**Calculated maximum zone-centre phonon frequency without LO shift and mean nearest-neighbour distance for crystals of space group I4/mmm**

Calculated values of maximum zone-centre phonon frequency without LO shift and mean nearest-neighbour distance follow for 7 crystals of space group I4/mmm. Method: PBE. Program: CP2K 2026.2. Mean atomic mass is included for reference. It is derived from the formula alone.

| crystal | mean atomic mass (u) | max. phonon at Γ, no LO shift (cm⁻¹) | mean nearest-neighbour distance (Å) |
|---|---|---|---|
| NbAs2 | 81 | 210.4 | 2.79 |
| TaRe2 | 184 | 198.0 | 2.74 |
| ZrSi3 | 44 | 330.7 | 2.69 |
| Pt2Si | 139 | 331.1 | 2.49 |
| Pd2Si | 80 | 314.0 | 2.49 |
| Ni2Si | 48 | 397.8 | 2.30 |
| YSc2GaN4 | 38 | 507.4 | 2.20 |

YSc2GaN4 has the highest maximum zone-centre phonon frequency without LO shift in the table, at 507.4 cm⁻¹. TaRe2 has the lowest, at 198.0 cm⁻¹. In most cases, a higher maximum zone-centre phonon frequency without LO shift goes with a smaller mean nearest-neighbour distance. An exception: NbAs2 has a higher maximum zone-centre phonon frequency without LO shift than TaRe2 (210.4 cm⁻¹, 198.0 cm⁻¹), but a larger mean nearest-neighbour distance (2.79 Å, 2.74 Å).